# Calculation of mean nearest-neighbour distance and lattice parameter c for crystals of the WC type

Listed below are the mean nearest-neighbour distance and lattice parameter c of 12 crystals of the WC type. All values were calculated at the LDA level, with VASP used throughout.

```
crystal  mean nearest-neighbour distance (Å)  c (Å)
BeAl                                    2.51   3.93
HfTe                                    2.85   3.81
MoC                                     2.17   2.79
CdS                                     2.71   3.35
AlCu                                    2.54   3.99
NiCu                                    2.44   4.05
CuMo                                    2.63   4.46
CuRh                                    2.59   4.22
ZrTe                                    2.88   3.83
AgPd                                    2.76   4.58
RhW                                     2.70   4.38
TaP                                     2.51   3.31
```

The mean nearest-neighbour distance and the lattice parameter c appear to be unrelated within this set. Although CdS and RhW have almost equal mean nearest-neighbour distances (2.71 Å and 2.70 Å), a clear difference in the lattice parameter c is found, with 3.35 Å against 4.38 Å. The largest mean nearest-neighbour distance in the table is found for ZrTe (2.88 Å), and the smallest for MoC (2.17 Å).